**Table of maximum zone-centre phonon frequency without LO shift, mean nearest-neighbour distance and Young's modulus: crystals that contain fluorine**

The maximum zone-centre phonon frequency without LO shift, mean nearest-neighbour distance and Young's modulus of 17 crystals that contain fluorine were computed with GPAW, using PBEsol, and are shown in the following table.

| crystal | structure | max. phonon at Γ, no LO shift (cm⁻¹) | mean nearest-neighbour distance (Å) | Young's modulus (GPa) |
|---|---|---|---|---|
| CsKPdF6 | F-43m | 577 | 2.182 | 19.5 |
| CsKNiF6 | F-43m | 634 | 2.069 | 20.1 |
| CsKPtF6 | F-43m | 571 | 2.198 | 21.9 |
| BaCdF4 | R-3m | 337 | 2.381 | 36.5 |
| HgF2 | fluorite | 241 | 2.402 | 49.1 |
| NaCdF3 | cubic perovskite | 456 | 2.355 | 49.9 |
| BaClF | P4/nmm | 283 | 2.814 | 53.9 |
| CaCdF4 | Cmmm | 444 | 2.226 | 56.5 |
| SrCdSbF | P4/nmm | 234 | 2.710 | 56.8 |
| CoF2 | rutile | 476 | 1.993 | 62.1 |
| BaF2 | fluorite | 248 | 2.669 | 65.4 |
| K2NaAlF6 | Fm-3m | 588 | 2.079 | 74.9 |
| CaClF | P4/nmm | 339 | 2.535 | 76.8 |
| SrF2 | fluorite | 284 | 2.496 | 89.2 |
| SrCa2F6 | I4/mmm | 404 | 2.382 | 98.3 |
| KZnF3 | cubic perovskite | 426 | 2.194 | 98.5 |
| BiCN2F | Cmcm | 2007 | 1.680 | 106.3 |

The highest Young's modulus in the table belongs to BiCN2F, at 106.3 GPa. The lowest belongs to CsKPdF6, at 19.5 GPa. In this table, the Young's modulus and the maximum zone-centre phonon frequency without LO shift show no clear relation. The mean Young's modulus is 20.5 GPa for the 3 crystals that contain caesium and 69.6 GPa for all others. Going down a group in the series CsKNiF6 20.1 GPa, CsKPdF6 19.5 GPa, CsKPtF6 21.9 GPa, the Young's modulus does not change in one direction throughout.